**Calculated work function and surface energy for films with (010) faces**

This table holds calculated work function and surface energy for 15 films with (010) faces. The method is r2SCAN, and the program is VASP.

<table>
<tr><th>crystal</th><th>crystal structure</th><th>film</th><th>work function (eV)</th><th>surface energy (J/m²)</th></tr>
<tr><td>PtRu5(010)</td><td>Pmmn</td><td>12.9 Å</td><td>5.19</td><td>3.15</td></tr>
<tr><td>NiCu2(010)</td><td>Immm</td><td>3.5 Å</td><td>4.86</td><td>1.99</td></tr>
<tr><td>NiSb2(010)</td><td>Pnnm</td><td>6.3 Å</td><td>4.43</td><td>0.92</td></tr>
<tr><td>FeAsSe(010)</td><td>P2_1/c</td><td>8.7 Å</td><td>4.71</td><td>1.11</td></tr>
<tr><td>PtSi(010)</td><td>Pnma</td><td>7.2 Å</td><td>4.94</td><td>1.58</td></tr>
<tr><td>AlWO4(010)</td><td>P2_1/c</td><td>9.0 Å</td><td>4.79</td><td>1.19</td></tr>
<tr><td>AgSbSe(010)</td><td>Pnma</td><td>10.7 Å</td><td>4.92</td><td>0.37</td></tr>
<tr><td>WMoSi3Ge(010)</td><td>Amm2</td><td>6.8 Å</td><td>4.30</td><td>2.20</td></tr>
<tr><td>TaAsP(010)</td><td>C2/m</td><td>6.7 Å</td><td>4.71</td><td>1.84</td></tr>
<tr><td>AuSn4(010)</td><td>Ccce</td><td>11.7 Å</td><td>4.10</td><td>0.42</td></tr>
<tr><td>TiW7(010)</td><td>Cmmm</td><td>11.2 Å</td><td>4.80</td><td>3.35</td></tr>
<tr><td>WP2(010)</td><td>C2/m</td><td>7.9 Å</td><td>4.93</td><td>1.89</td></tr>
<tr><td>NiGe(010)</td><td>Pnma</td><td>5.1 Å</td><td>4.55</td><td>1.55</td></tr>
<tr><td>MgZnO2(010)</td><td>Cmmm</td><td>3.9 Å</td><td>4.88</td><td>3.58</td></tr>
<tr><td>Ag3O4(010)</td><td>P2_1/c</td><td>4.6 Å</td><td>6.46</td><td>1.13</td></tr>
</table>

Between the work function and the surface energy there is no clear pattern here. The work function of NiCu2(010) is 4.86 eV, that of AgSbSe(010) 4.92 eV, close to each other. Yet the surface energy is 1.99 J/m² for NiCu2(010) and 0.37 J/m² for AgSbSe(010). Split the table: 3 crystals contain oxygen. Their mean work function is 5.38 eV, against 4.70 eV for the rest. The work function ranges from 4.10 eV for AuSn4(010) up to 6.46 eV for Ag3O4(010).